# Table of maximum gap near the Fermi level and maximum atomic spin moment for point defects in crystals that contain molybdenum

For 9 point defects in crystals that contain molybdenum, the table gives the maximum gap near the Fermi level and maximum atomic spin moment as calculated with PBE0 in VASP. The crystal structures had been relaxed beforehand with PBE+D3(BJ).

```
crystal   crystal structure                                               defect  max. gap near the Fermi level (eV)  max. spin moment of an atom (μB)
MoSeS                  P3m1                                                25% V                               0.364                              1.11
MoS2               P6_3/mmc                           Fe-doped, cell of 24 atoms                               0.947                              2.94
WMoSe4                P-6m2  6.25% Cl, +0.75% biaxial strain in the (0001) plane                               0.744                              0.30
WMo3Se8                Pmm2                           Fe-doped, cell of 24 atoms                               1.078                              3.06
WMoSeS3                P3m1                           Fe-doped, cell of 24 atoms                               0.736                              2.99
Mo2SeS3                P3m1                           Br-doped, cell of 24 atoms                               0.731                              0.28
WMoO4                 P-6m2                           Sb-doped, cell of 24 atoms                               0.604                              0.11
Mo2Se3S                P3m1                           Fe-doped, cell of 24 atoms                               1.018                              3.05
WMoTe2S2              P-6m2                          S vacancy, cell of 23 atoms                               0.589                              0.01
```

Of the crystals in the table, Fe-doped WMo3Se8 has the largest maximum gap near the Fermi level, 1.078 eV, and MoSeS with 25% V the smallest maximum gap near the Fermi level, 0.364 eV. On the whole, a larger maximum gap near the Fermi level goes with a larger maximum atomic spin moment. The tendency does not hold for Br-doped Mo2SeS3 and MoSeS with 25% V. Although Br-doped Mo2SeS3 has a larger maximum gap near the Fermi level (0.731 eV, compared with 0.364 eV), its maximum atomic spin moment is smaller: 0.28 μB against 1.11 μB. Fe-doped WMoSeS3 and Br-doped Mo2SeS3 have nearly the same maximum gap near the Fermi level, 0.736 eV and 0.731 eV, but clearly different maximum atomic spin moment: 2.99 μB against 0.28 μB.